Table of longitudinal speed of sound, formation energy and transverse speed of sound for crystals that contain nitrogen

For 9 crystals that contain nitrogen, the table gives the longitudinal speed of sound, formation energy and transverse speed of sound. The values come from calculations with PBEsol, carried out in VASP 6.6.1. The mean atomic mass in the table comes from the chemical formula, not from the calculations.

```
crystal   structure  longitudinal speed of sound (km/s)  formation energy (eV/atom)  transverse speed of sound (km/s)  mean atomic mass (u)
ScAlN2         Pmmn                                10.3                      -1.657                              6.23                 24.99
MgSiN2        I-42d                                 9.9                      -1.292                              5.54                 20.10
Sc3GaN4      P4/mmm                                 9.1                      -1.571                              5.49                 32.58
TiNb2CN2       Amm2                                 8.5                      -1.033                              4.84                 45.62
Sc4SeN3       Pm-3m                                 8.3                      -1.557                              5.01                 37.60
Hf2NbC2N       P3m1                                 6.8                      -1.194                              4.08                 81.32
Ca3BiN        Pm-3m                                 5.0                      -1.118                              3.19                 68.64
Ga3As2N        P3m1                                 4.9                      -0.119                              2.64                 62.17
HfN        wurtzite                                 4.8                      -1.444                              1.94                 96.25
```

On the whole, the crystals with the higher longitudinal speed of sound are also those with the higher transverse speed of sound. One exception is TiNb2CN2. Its longitudinal speed of sound of 8.5 km/s exceeds the 8.3 km/s of Sc4SeN3, but its transverse speed of sound (4.84 km/s) is lower than that of Sc4SeN3 (5.01 km/s).

Averaged over the 3 crystals that contain scandium, the transverse speed of sound is 5.58 km/s. For the remaining crystals the mean is 3.71 km/s. Among these crystals, ScAlN2 reaches the highest transverse speed of sound. The crystal with the lowest transverse speed of sound is HfN.